**Point defects in crystals that contain titanium and their change in volume per atom and distance to the site's neighbours**

The table lists the change in volume per atom and distance to the site's neighbours of 10 point defects in crystals that contain titanium. All values were calculated with PBEsol in Quantum ESPRESSO.

\begin{tabular}{lrrrr}
\hline
crystal & crystal structure & defect & change in volume (\%) & mean distance to neighbours (Å) \\
\hline
Sc2Ti2O7 & C2/m & 25\% Pb & 4.01 & 2.299 \\
TiCrP & P-62m & 11.1\% As & 1.37 & 2.353 \\
TiAu2 & I4/mmm & Zr-doped, cell of 27 atoms & 1.35 & 2.831 \\
Ti2ZnCuSi4 & P-4m2 & 25\% Ta & 0.82 & 2.748 \\
Ti4Cu2O & F-43m & Zn-doped, cell of 28 atoms & 0.45 & 2.487 \\
ZrTiSi2 & Pm & 25\% Ta & -0.03 & 2.696 \\
ZrTiTaN3 & P3m1 & W-doped, cell of 24 atoms & -0.26 & 2.192 \\
Ti2NbVN4 & Pmmm & 6.25\% H & -0.51 & 2.129 \\
Ti4AlInC2 & P-6m2 & N-doped, cell of 32 atoms & -0.68 & 2.080 \\
Ti3NbSi2Ge2 & Pmmm & 25\% Al & -0.75 & 2.793 \\
\hline
\end{tabular}

The change in volume per atom does not tell us much about the distance to the site's neighbours here. TiCrP with 11.1% As and Zr-doped TiAu2 have nearly the same change in volume per atom: 1.37 % and 1.35 %. Their distances to the site's neighbours differ clearly: 2.353 Å and 2.831 Å.